Volume per atom and density in a set of crystals of space group P4mm

For 7 crystals of space group P4mm, the volume per atom and density were calculated with PBE, using VASP, and are listed in the table. The column for mean atomic mass needs no calculation, since the formula determines it. These results say nothing about whether each crystal can actually be made. Some are known only from calculations.

| crystal | volume per atom (Å³) | density (g/cm³) | mean atomic mass (u) |
|---|---|---|---|
| Hf2TaNbC4 | 11.85 | 11.89 | 84.9 |
| FeNi4Cu2Pt | 11.94 | 10.65 | 76.6 |
| Mn2Co3Ni3 | 11.15 | 8.61 | 57.8 |
| Zr3Nb3C2N4 | 11.64 | 7.52 | 52.7 |
| SrSc2Si2 | 31.81 | 2.44 | 46.7 |
| Li3Ti2Zn3 | 16.07 | 4.04 | 39.1 |
| LiBe2AgP2 | 13.78 | 3.91 | 32.5 |

On the whole, the density and the mean atomic mass rise together: a higher density mostly goes with a higher mean atomic mass. Compare Li3Ti2Zn3 with SrSc2Si2: the density is 4.04 g/cm³ for Li3Ti2Zn3 and 2.44 g/cm³ for SrSc2Si2, so Li3Ti2Zn3 has the higher density. Its mean atomic mass, however, is lower, 39.1 u against 46.7 u. Although the atoms of SrSc2Si2 are heavier than those of Li3Ti2Zn3, SrSc2Si2 is less dense. Its volume per atom of 31.81 Å³, compared with 16.07 Å³, more than offsets the extra mass. The density is highest for Hf2TaNbC4 and lowest for SrSc2Si2, with values of 11.89 g/cm³ and 2.44 g/cm³.